# Computed change in volume per atom, maximum gap near the Fermi level and distance to the site's neighbours in point defects in crystals that contain silicon

In this table you will find 10 point defects in crystals that contain silicon. I computed their change in volume per atom, maximum gap near the Fermi level and distance to the site's neighbours with r2SCAN, running the unnamed code.

```
crystal	crystal structure	defect	change in volume (%)	max. gap near the Fermi level (eV)	mean distance to neighbours (Å)
Mg2SiGeO6	R3	In-doped, cell of 40 atoms	4.288	4.7	2.104
SnSiO4	Cmmm	25% Ga	3.350	2.9	1.992
Al2SiGeO7	Cm	7.14% F	3.145	2.0	1.704
HfSiC2	P3m1	Al-doped, cell of 72 atoms	0.382	1.4	2.093
Ni2SiO4	spinel	Cr-doped, cell of 28 atoms	1.818	1.3	1.801
CdSiP2	I-42d	Au-doped, cell of 40 atoms	-0.843	1.1	2.456
Si7Ge3	Cm	As-doped, cell of 30 atoms	0.099	0.8	2.438
Si3Ge	R3m	2.08% Ga, +1% biaxial strain in the (0001) plane	0.080	0.6	2.402
SiSn	R3m	Ge-doped, cell of 30 atoms	0.356	0.6	2.642
Si7Ge4Sn	Cm	As-doped, cell of 24 atoms	-0.323	0.5	2.511
```

Where the maximum gap near the Fermi level is larger, the distance to the site's neighbours is mostly smaller. I would point to In-doped Mg2SiGeO6 and Cr-doped Ni2SiO4 as a case that goes against this. Although In-doped Mg2SiGeO6 has the larger maximum gap near the Fermi level (4.7 eV, compared with 1.3 eV), its distance to the site's neighbours (2.104 Å) is larger than that of Cr-doped Ni2SiO4 (1.801 Å).

The distance to the site's neighbours ranges from 1.704 Å for Al2SiGeO7 with 7.14% F up to 2.642 Å for Ge-doped SiSn. Of the crystals in the table, 4 contain oxygen. Their mean distance to the site's neighbours is 1.900 Å, against 2.424 Å for the remaining ones.